This table holds the bulk modulus, elastic constant C44 and elastic constant C11 that I calculated for 12 elemental crystals. The calculations were done with r2SCAN in VASP.

| crystal | structure | bulk modulus (GPa) | C44 (GPa) | C11 (GPa) |
|---|---|---|---|---|
| Fe | fcc | 315.1 | 267.55 | 457.1 |
| Re | hcp | 396.4 | 165.58 | 648.0 |
| Co | hcp | 219.3 | 85.61 | 328.2 |
| Hf | fcc | 105.8 | 72.43 | 143.5 |
| Si | I4_1/amd | 111.6 | 67.15 | 165.9 |
| Sc | fcc | 51.8 | 30.81 | 61.8 |
| Mg | fcc | 39.7 | 29.71 | 47.6 |
| Ag | P6_3/mmc | 103.7 | 27.87 | 140.3 |
| Pm | fcc | 34.8 | 27.48 | 47.8 |
| Au | hcp | 151.2 | 19.65 | 189.9 |
| Si | Pm-3m | 102.5 | 16.44 | 186.6 |
| Yb | fcc | 15.2 | 10.71 | 17.8 |

On the whole, a higher elastic constant C11 goes with a higher bulk modulus in this table. This does not hold for Si (Pm-3m) and Hf. Although Si (Pm-3m) has the higher elastic constant C11 (186.6 GPa against 143.5 GPa), its bulk modulus of 102.5 GPa is lower than that of Hf, 105.8 GPa. The highest elastic constant C11 in the table belongs to Re (648.0 GPa), the lowest to Yb (17.8 GPa).